For 8 films with (311) faces, we calculated mean nearest-neighbour distance and surface energy with PBEsol as implemented in GPAW 26.7.0, and the results are collected below.

```
crystal     crystal structure    film  mean nearest-neighbour distance (Å)  surface energy (J/m²)
Mo(311)                   bcc   5.7 Å                                 2.56                    3.5
Ta(311)                   bcc   3.5 Å                                 2.63                    3.0
Rh(311)                   fcc  12.5 Å                                 2.62                    2.8
Nb(311)                   bcc   4.0 Å                                 2.52                    2.7
Pt(311)                   fcc   3.5 Å                                 2.64                    2.2
Cu(311)                   fcc   9.7 Å                                 2.48                    1.9
NiCu2(311)           fluorite  11.4 Å                                 2.32                    1.8
AuGe2(311)           fluorite   3.7 Å                                 2.44                    0.8
```

The surface energy and the mean nearest-neighbour distance tend to go up together: where the surface energy is higher, the mean nearest-neighbour distance is mostly larger as well. Look at Mo(311) and Pt(311) to see that the rule is not strict: Mo(311) has a higher surface energy (3.5 J/m² against 2.2 J/m²), but a smaller mean nearest-neighbour distance (2.56 Å against 2.64 Å). Looking at the surface energy, Mo(311) sits at the top with 3.5 J/m², while AuGe2(311) is at the bottom with 0.8 J/m².